For each of 12 crystals of space group P-3m1, the table gives density, volume per atom and formation energy. The values come from calculations with PET-OMat-S+D3(BJ), carried out in UPET.

| crystal | density (g/cm³) | volume per atom (Å³) | formation energy (eV/atom) |
|---|---|---|---|
| Bi2SeS2 | 5.67 | 32.9 | −0.04 |
| BaCd2P2 | 5.61 | 25.1 | −0.59 |
| Mg2In2Te2S3 | 4.53 | 25.6 | −0.84 |
| ZrHf3Se8 | 7.17 | 24.3 | −1.34 |
| HfSn2S6 | 5.04 | 22.3 | −0.93 |
| Al4SeS3 | 2.65 | 22.2 | −0.84 |
| ZrHf3S8 | 5.66 | 21.6 | −1.70 |
| Sn5Se2S8 | 4.82 | 23.1 | −0.50 |
| Sr2H3I | 4.41 | 19.1 | −1.03 |
| In2Se2S | 5.71 | 24.4 | −0.54 |
| YSc2N3 | 4.99 | 12.3 | −2.02 |
| BiSe | 8.19 | 29.2 | −0.32 |

Crystals with a higher formation energy tend to have a larger volume per atom. Against the trend, Sn5Se2S8, although its formation energy (−0.50 eV/atom) is higher than that of Mg2In2Te2S3 (−0.84 eV/atom), has a volume per atom of 23.1 Å³, which is smaller than the 25.6 Å³ of Mg2In2Te2S3.